Comparing band gap and ionisation energy across films that contain cadmium

For 11 films that contain cadmium, we worked out the band gap and ionisation energy. The method was LDA, and the program was Quantum ESPRESSO 7.5. The table shows the values. The structures used here come from an earlier relaxation with PBEsol.

```
crystal           crystal structure                    film  band gap (eV)  ionisation energy (eV)
Zn3Cd2F10(001)                    –  8 Å, Cd at the surface           2.73                   6.943
CdSe(11-20)                wurtzite                   4.3 Å           2.03                   6.093
CdZnS2(11-20)                   R3m                   7.9 Å           1.85                   6.240
Cd2TeS(11-20)                     –  8 Å, Te at the surface           1.73                   5.816
CdS(11-20)                        –   8 Å, S at the surface           1.73                   6.304
Cd2SeS(11-20)                  P3m1                   8.4 Å           1.58                   6.160
ZnCd2Te2S(11-20)               P3m1                   8.6 Å           1.36                   5.584
Cd2PCl(11-20)                   R3m                   8.6 Å           0.92                   5.585
CdHg2Te3(11-20)                P3m1                   9.2 Å           0.74                   5.189
CdPbTe2(11-20)                 R-3m                   8.8 Å           0.44                   4.934
CdSnSb2(11-20)                 P3m1                   9.2 Å           0.27                   4.805
```

Crystals with a higher ionisation energy mostly have a larger band gap as well. This is a trend, not a strict rule. An exception is CdS(11-20). Its ionisation energy is higher than that of CdSe(11-20), at 6.304 eV against 6.093 eV. Its band gap is smaller, though, at 1.73 eV against 2.03 eV. The highest ionisation energy belongs to Zn3Cd2F10(001), with 6.943 eV. The lowest ionisation energy belongs to CdSnSb2(11-20), with 4.805 eV. Taking only the 3 crystals that contain zinc, the mean ionisation energy is 6.256 eV. Taking all the others, it is 5.611 eV.